# Computed change in volume per atom and distance to the site's neighbours of selected point defects in crystals that contain indium

Listed below are 10 point defects in crystals that contain indium together with their change in volume per atom and distance to the site's neighbours. All values were obtained from PBE+D3(BJ) calculations performed in VASP.

| crystal | crystal structure | defect | change in volume (%) | mean distance to neighbours (Å) |
|---|---|---|---|---|
| In2BiSbTe6 | Cm | Pb-doped, cell of 30 atoms | 0.334 | 3.1493 |
| LiInO2 | P4/nmm | 25% Mn, +1.5% biaxial strain in the (001) plane | 3.112 | 1.9722 |
| GaInSe2 | R3m | 25% Pb | 5.034 | 2.8496 |
| Ga3InTe4 | P3m1 | 16.7% Si | −0.277 | 2.5751 |
| In4TeSeS2 | R3m | Bi-doped, cell of 32 atoms | −0.387 | 2.9228 |
| Ga3InTeSe3 | P3m1 | Si-doped, cell of 32 atoms | −0.197 | 2.4068 |
| GaIn3Te2Se2 | P3m1 | Hg-doped, cell of 32 atoms | −1.097 | 2.8281 |
| GaIn3Se2S2 | P3m1 | 16.7% Pb | −0.487 | 2.8896 |
| TaInSe2S2 | Pm | Sn-doped, cell of 24 atoms | −1.258 | 2.6483 |
| GaIn3TeSe3 | P3m1 | 25% Ge | 0.742 | 2.5742 |

Within the table, the distance to the site's neighbours is largest for Pb-doped In2BiSbTe6, at 3.1493 Å, and smallest for LiInO2 with 25% Mn, at 1.9722 Å. The values of the change in volume per atom and of the distance to the site's neighbours appear unrelated across these crystals.